The volume per atom and density of 9 crystals of space group R3m are tabulated below. I obtained them from calculations with MACE-MPA-0, carried out in MACE. Mean atomic masses are taken from the formulas, not from the calculations.

| crystal | volume per atom (Å³) | mean atomic mass (u) | density (g/cm³) |
|---|---|---|---|
| AlSbO3 | 12.1 | 39 | 5.399 |
| LiMnO2 | 10.0 | 23 | 3.893 |
| CuS | 18.1 | 48 | 4.387 |
| BaHfSe2 | 34.8 | 118 | 5.657 |
| B4Sb2AsN | 14.4 | 47 | 5.406 |
| Hg7Se5S2 | 29.9 | 133 | 7.386 |
| GaAgTe2 | 32.4 | 108 | 5.541 |
| BaTiNi2Sb2 | 23.0 | 91 | 6.559 |
| BaSrHf6O12 | 13.5 | 74 | 9.161 |

The data show a positive link between volume per atom and mean atomic mass, although some crystals may not follow it. I find that CuS and BaSrHf6O12 break the tendency. CuS has the larger volume per atom (18.1 Å³ to 13.5 Å³), while its mean atomic mass, 48 u, is lower than that of BaSrHf6O12, 74 u. Taking only the 3 crystals that contain oxygen, I get a mean volume per atom of 11.9 Å³, compared with 25.4 Å³ for all other entries. BaHfSe2 has the largest volume per atom in the table, at 34.8 Å³, and LiMnO2 the smallest volume per atom, at 10.0 Å³.